### Crystals of space group R3m that contain phosphorus: shear modulus and elastic constant C44

For 10 crystals of space group R3m that contain phosphorus, the shear modulus and elastic constant C44 were calculated with PBE using the unnamed plane-wave code, and the results are collected in the table below. The mean atomic mass needs no calculation, since it follows from the formula alone.

| crystal | shear modulus (GPa) | mean atomic mass (u) | C44 (GPa) |
|---|---|---|---|
| In4P3N | 28.14 | 70.78 | 27 |
| AlInSbP | 29.18 | 73.63 | 25 |
| GaIn3As2P2 | 30.66 | 78.25 | 27 |
| GaIn4P5 | 33.41 | 68.39 | 30 |
| Al2In3P5 | 36.30 | 55.33 | 32 |
| GaInP2 | 38.32 | 61.62 | 34 |
| Al4P3N | 43.65 | 26.86 | 42 |
| GaAlP2 | 48.92 | 39.66 | 43 |
| GaBP2 | 77.65 | 35.62 | 72 |
| Ti2GaNi2P | 78.56 | 52.30 | 74 |

At the top of the range for shear modulus is Ti2GaNi2P, with 78.56 GPa. At the bottom is In4P3N, with 28.14 GPa. There is a general tendency for the elastic constant C44 to rise with the shear modulus: a higher shear modulus mostly goes with a higher elastic constant C44.

The trend does not hold everywhere. Compare AlInSbP and In4P3N, with a shear modulus of 29.18 GPa and 28.14 GPa respectively. Although AlInSbP has the higher shear modulus, its elastic constant C44 of 25 GPa is lower than the 27 GPa found for In4P3N. Averaged over the 6 crystals that contain indium, the shear modulus is 32.67 GPa. The remaining crystals average 62.20 GPa.